# Effective electron mass, bulk modulus and shear modulus for crystals that contain phosphorus

This table lists effective electron mass, bulk modulus and shear modulus for 12 crystals that contain phosphorus. All values were calculated with r2SCAN in the unnamed plane-wave code.

| crystal | structure | electron mass (mₑ) | bulk modulus (GPa) | shear modulus (GPa) |
|---|---|---|---|---|
| Y3ZnTlP4 | P-43m | 0.635 | 42 | 9 |
| Ga2In2SbP3 | Cmm2 | 0.069 | 67 | 38 |
| Al4SbAs2P | P-42m | 0.223 | 73 | 42 |
| Li6AsPO8 | Pm | 0.706 | 74 | 43 |
| Al4As3P | Amm2 | 0.305 | 79 | 47 |
| Li4Zn4As3P | P-43m | 0.296 | 63 | 49 |
| Zn3Si2GeP6 | C2 | 0.216 | 91 | 58 |
| ZnSiP2 | P-4m2 | 0.376 | 95 | 59 |
| Ti2GaNi2P | R3m | 1.009 | 161 | 90 |
| GaBP2 | P-4m2 | 0.256 | 118 | 91 |
| GaIn2B3P3N3 | P31m | 0.202 | 148 | 93 |
| Ga6PN5 | P31m | 0.170 | 168 | 98 |

The effective electron mass ranges from 0.069 mₑ for Ga2In2SbP3 to 1.009 mₑ for Ti2GaNi2P. The effective electron masses and the shear moduli in this table are not clearly related.